# Crystals that contain bromine and their maximum zone-centre phonon frequency without LO shift, minimum optical phonon frequency, mean nearest-neighbour distance and formation energy

The following table gathers calculated maximum zone-centre phonon frequency without LO shift, minimum optical phonon frequency, mean nearest-neighbour distance and formation energy for 11 crystals that contain bromine. The calculations were performed in MACE 0.3.16 at the MACE-MPA-0 level.

```
crystal     structure  max. phonon at Γ, no LO shift (cm⁻¹)  min. optical phonon at Γ (cm⁻¹)  mean nearest-neighbour distance (Å)  formation energy (eV/atom)
CsAlBr2Cl2        R3m                                   484                             −253                               2.6990                      −1.298
Li3YBr6         Fm-3m                                   219                             −189                               2.9584                      −1.550
LiMgHBr2         P2/m                                  1386                              −84                               2.3358                      −1.125
In2BrCl        P4/mmm                                   105                              −43                               3.4073                      −0.813
Mg2AsBr          R-3m                                   261                              −41                               2.7626                      −0.923
RbSe3Br           R3m                                   291                              −36                               2.7456                      −0.421
Ti2BrN          P-6m2                                   297                               23                               2.3355                      −0.856
Hg2SbBr          P3m1                                   105                               24                               2.8989                      −0.132
NaAuBrCl          R3m                                   214                               25                               2.6474                      −0.928
CaMnPBr        P4/mmm                                   297                               33                               2.7013                      −0.713
Ta4PBr           P4mm                                   231                               49                               2.7344                      −0.299
```

The minimum optical phonon frequency and the formation energy broadly rise together: where the one is higher, the other is usually higher as well. Compare NaAuBrCl with In2BrCl. With 25 cm⁻¹ against −43 cm⁻¹, NaAuBrCl has a higher minimum optical phonon frequency, yet its formation energy of −0.928 eV/atom is lower than the −0.813 eV/atom of In2BrCl. The tendency is also broken by CaMnPBr and Hg2SbBr. Of the two, CaMnPBr has the higher minimum optical phonon frequency, 33 cm⁻¹ as against 24 cm⁻¹, while its formation energy (−0.713 eV/atom) is nonetheless lower than that of Hg2SbBr (−0.132 eV/atom). In the table of phonon frequencies, a negative value denotes an imaginary frequency, which indicates that the structure is not stable in this form. These results do not show that all of the crystals can be made. Some of them have so far been described only on paper.